## A survey of ionisation energy and minimum direct gap in films with (001) faces

The table below lists the ionisation energy and minimum direct gap of 6 films with (001) faces, all calculated with PBE+D4 in CP2K. The crystal structures had been relaxed beforehand with PBEsol.

| crystal | crystal structure | film | ionisation energy (eV) | minimum direct gap (eV) |
|---|---|---|---|---|
| SrO(001) | rock salt | 15.4 Å | 3.5 | 2.7 |
| Na2S(001) | Pnma | 16.6 Å | 3.9 | 1.9 |
| AlN(001) | rock salt | 16.2 Å | 4.8 | 3.6 |
| CsCNO(001) | Pnma | 11.2 Å | 5.6 | 4.5 |
| Li2HIO(001) | Pnma | 13.0 Å | 5.8 | 3.9 |
| KF(001) | rock salt | 5.3 Å | 5.9 | 5.2 |

Of the crystals in the table, KF(001) has the largest minimum direct gap, at 5.2 eV, and Na2S(001) the smallest, at 1.9 eV. Crystals with a larger minimum direct gap mostly show a higher ionisation energy too, even if a few do not follow this pattern. A counterexample is provided by SrO(001) and Na2S(001). With a minimum direct gap of 2.7 eV, SrO(001) lies above Na2S(001) at 1.9 eV, but its ionisation energy, at 3.5 eV, is lower than the 3.9 eV found for Na2S(001).